VASP was used to compute the density of states near the Fermi level and change in volume per atom of 8 point defects in crystals that contain zinc with r2SCAN. The table collects the results.

| crystal | crystal structure | defect | DOS within 0.4 eV of the Fermi level (states/eV per atom) | change in volume (%) |
|---|---|---|---|---|
| Zn2CdCuO4 | P3m1 | 25% F | 0.23 | 3.503 |
| ScZnSi | P-6m2 | As-doped, cell of 36 atoms | 0.41 | 3.275 |
| Zn3Al5 | P2/m | 16.7% Mg | 0.32 | 2.604 |
| CaZn2Sb2 | P-3m1 | Sn-doped, cell of 30 atoms | 0.11 | −0.226 |
| MgZn2 | P6_3/mmc | 8.33% Li | 0.23 | −0.525 |
| ZnSnSeC | I2_12_12_1 | 25% As | 0.24 | −0.606 |
| Y2Zn17 | R-3m | 5.88% Ni | 0.34 | −1.424 |
| NaZn4As3 | R-3m | 25% Li | 0.30 | −2.692 |

The density of states near the Fermi level and the change in volume per atom show no clear link in this table. As-doped ScZnSi has the highest density of states near the Fermi level in the table, at 0.41 states/eV per atom. Sn-doped CaZn2Sb2 has the lowest, at 0.11 states/eV per atom.